**The minimum direct gap and effective hole mass of crystals of three elements**

Below, the minimum direct gap and effective hole mass of 11 crystals of three elements are shown. These values were obtained from WC calculations in Elk. For the structures, an earlier relaxation with PBE was used.

```
crystal,structure,minimum direct gap (eV),hole mass (mₑ)
K3SI,R3,1.845,1.697
Na4BrCl3,I4/mmm,4.590,1.293
NaLiS,half-Heusler,2.935,0.873
YAlO3,cubic perovskite,3.399,0.741
Sc2GaN3,P-3m1,1.966,0.606
Al2CS,R3m,1.748,0.473
Sc2AlN3,P-3m1,1.806,0.432
Sc2InN3,P-3m1,2.068,0.406
LiInTe2,P-4m2,0.720,0.292
GeSnS2,R3m,0.342,0.179
Zn2TeSe,P3m1,0.315,0.161
```

Crystals with a larger minimum direct gap mostly have a larger effective hole mass as well. This is a tendency, not a strict rule. YAlO3 is an exception. Its minimum direct gap is larger than that of K3SI (3.399 eV against 1.845 eV). Yet its effective hole mass, 0.741 mₑ, is smaller than that of K3SI, 1.697 mₑ. For Sc2AlN3 1.806 eV, Sc2GaN3 1.966 eV, Sc2InN3 2.068 eV, a single element moves down its group. Each step raises the minimum direct gap.